## Refractive index, entropy at 298 K and static permittivity for a set of crystals that contain tellurium

We calculate the refractive index, entropy at 298 K and static permittivity of 11 crystals that contain tellurium with PBEsol, using VASP 6.6.1, and collect the values in the table below.

```
crystal           long-wavelength refractive index  entropy at 298 K (J/(K·mol of atoms))  static relative permittivity
NbCu3Te4 (P-43m)                              3.27                                   38.9                         11.11
YTlTeS (C2/m)                                 3.17                                   44.4                         24.88
BeTe (wurtzite)                               2.74                                   26.5                          8.41
MgZnTe2 (P3m1)                                2.69                                   40.5                          9.68
KLaTe2 (R-3m)                                 2.54                                   46.7                         12.97
Ba4Te3Se (Pm-3m)                              2.47                                   49.6                         15.34
Ba4TeS3 (Pm-3m)                               2.32                                   43.5                         18.88
Sr4TeS3 (Pm-3m)                               2.29                                   38.3                         14.28
Mg2TeSe (I-42d)                               2.29                                   36.2                          7.73
Mg2TeSe (P-4m2)                               2.29                                   36.1                          7.70
Mg4TeSe3 (P-43m)                              2.24                                   34.6                          7.49
```

Where the static permittivity is higher, the entropy at 298 K is mostly higher too. Compared with Ba4Te3Se, YTlTeS has a higher static permittivity, 24.88 against 15.34, but an entropy at 298 K that is lower, 44.4 J/(K·mol of atoms) against 49.6 J/(K·mol of atoms). The entropy at 298 K is highest for Ba4Te3Se, at 49.6 J/(K·mol of atoms), and lowest for BeTe, at 26.5 J/(K·mol of atoms).